### Point defects in crystals that contain germanium, computed distance to the site's neighbours, change in volume per atom and density of states near the Fermi level

Listed here are 8 point defects in crystals that contain germanium together with their distance to the site's neighbours, change in volume per atom and density of states near the Fermi level, each calculated with PBEsol in the unnamed code.

| crystal | crystal structure | defect | mean distance to neighbours (Å) | change in volume (%) | DOS within 0.4 eV of the Fermi level (states/eV per atom) |
|---|---|---|---|---|---|
| Sc5Ge3 | P6_3/mcm | Hf-doped, cell of 32 atoms | 2.8377 | −0.2 | 0.69 |
| Ti2SiGe | Pmmm | Ga-doped, cell of 32 atoms | 2.7835 | 0.3 | 0.63 |
| Zr5Ge3 | P6_3/mcm | 5% Ta | 3.1938 | −0.9 | 0.57 |
| Ba2MgInGe2 | Pmm2 | Cd-doped, cell of 24 atoms | 2.6395 | −0.2 | 0.48 |
| Ge3Sn2 | Cm | 8.33% Sb | 2.8386 | 3.2 | 0.17 |
| Si3GeSn2C4 | R3m | As-doped, cell of 30 atoms | 2.4978 | 4.5 | 0.16 |
| SiGe3Sn2 | P3m1 | P-doped, cell of 24 atoms | 2.5296 | −0.4 | 0.16 |
| Si3Ge2C | Cm | As-doped, cell of 36 atoms | 2.4082 | 4.1 | 0.11 |

In most cases, a crystal with a higher density of states near the Fermi level also has a larger distance to the site's neighbours. Comparing Hf-doped Sc5Ge3 with Zr5Ge3 with 5% Ta gives a counterexample. The density of states near the Fermi level is higher for Hf-doped Sc5Ge3 (0.69 states/eV per atom against 0.57 states/eV per atom), while the distance to the site's neighbours is smaller (2.8377 Å against 3.1938 Å). For the 4 entries that contain silicon, the distance to the site's neighbours averages 2.5548 Å. The remaining entries average 2.8774 Å.